Listed: change in volume per atom, maximum gap near the Fermi level and distance to the site's neighbours of 8 point defects in crystals that contain tungsten. All values were calculated with PBEsol in VASP 6.6.1.

| crystal | crystal structure | defect | change in volume (%) | max. gap near the Fermi level (eV) | mean distance to neighbours (Å) |
|---|---|---|---|---|---|
| WO3 | Cmcm | 25% Nb | 1.7 | 1.4 | 1.968 |
| CaWO4 | I4_1/a | 25% Bi | 1.1 | 3.4 | 2.441 |
| W3MoO12 | Pmm2 | Nb-doped, cell of 32 atoms | 1.1 | 0.6 | 1.929 |
| WMoO6 | Cmcm | Nb-doped, cell of 32 atoms | 0.9 | 0.5 | 1.930 |
| Zn6WTeN8 | Pm | 12.5% C | 0.8 | 1.0 | 2.019 |
| Li2WO4 | spinel | Ta-doped, cell of 28 atoms | 0.4 | 4.4 | 1.861 |
| SrWO4 | I4_1/a | Mo-doped, cell of 24 atoms | −0.1 | 3.9 | 1.778 |
| WSnO4 | P2_13 | Al-doped, cell of 24 atoms | −1.5 | 1.9 | 1.822 |

Crystals with a larger distance to the site's neighbours mostly have a larger change in volume per atom as well. Zn6WTeN8 with 12.5% C and Nb-doped W3MoO12 run against this. Zn6WTeN8 with 12.5% C has the larger distance to the site's neighbours (2.019 Å against 1.929 Å), but its change in volume per atom, 0.8 %, is smaller than the 1.1 % of Nb-doped W3MoO12. WO3 with 25% Nb has the largest change in volume per atom (1.7 %) and Al-doped WSnO4 the smallest change in volume per atom (−1.5 %).